Crystals of the CsCl type and their Fermi velocity and lattice parameter a

Here you find calculated Fermi velocity and lattice parameter a for 10 crystals of the CsCl type. The method is rev-vdW-DF2, and the program is CP2K.

```
crystal  mean Fermi velocity (×10⁵ m/s)   a (Å)
AlRh                                5.5  2.9965
GaRu                                4.5  3.0276
TiRu                                7.2  3.0705
GaPd                                9.0  3.1071
NbRu                                3.4  3.1706
ScRu                                5.2  3.1928
ZrRu                                6.8  3.2633
ScAg                                4.4  3.4127
ScCd                                3.2  3.5200
CaHg                                7.5  3.7706
```

In this table, Fermi velocity and lattice parameter a show no clear relation. The mean lattice parameter a is 3.1450 Å for the 5 crystals that contain ruthenium. It is 3.3614 Å for the remaining crystals. The lattice parameter a spans from 2.9965 Å for AlRh to 3.7706 Å for CaHg.